The table lists 9 crystals of three elements with their density, formation energy and mean nearest-neighbour distance. All values were calculated with AM05 in SIESTA.

```
crystal    structure  density (g/cm³)  formation energy (eV/atom)  mean nearest-neighbour distance (Å)
K4ICl3         Pm-3m             2.23                     -1.9347                                 3.31
FePO3            R3m             3.57                     -1.2985                                 1.73
K4PbO4           P-1             3.75                     -1.3802                                 2.36
Ga4AsP3         Amm2             4.38                     -0.3810                                 2.38
CdCuS2          P3m1             4.79                     -0.2492                                 2.33
ZnCdSe2        P-4m2             5.40                     -0.5663                                 2.52
Cd2PbS3         Cmmm             5.94                     -0.3343                                 2.62
Al2Cu3Ag3       Pmm2             8.24                     -0.0589                                 2.65
Pt2SeS        P4/mmm            12.36                      0.1078                                 2.56
```

- Pt2SeS has the highest density in the table, 12.36 g/cm³. K4ICl3 has the lowest, 2.23 g/cm³.
- In general, a higher formation energy goes with a higher density.
- FePO3 and K4PbO4 go against this. FePO3 has a higher formation energy (-1.2985 eV/atom against -1.3802 eV/atom), yet its density is lower (3.57 g/cm³ against 3.75 g/cm³).
- Of the crystals in the table, 3 contain sulfur. They average 7.70 g/cm³ in density. The remaining crystals average 4.59 g/cm³.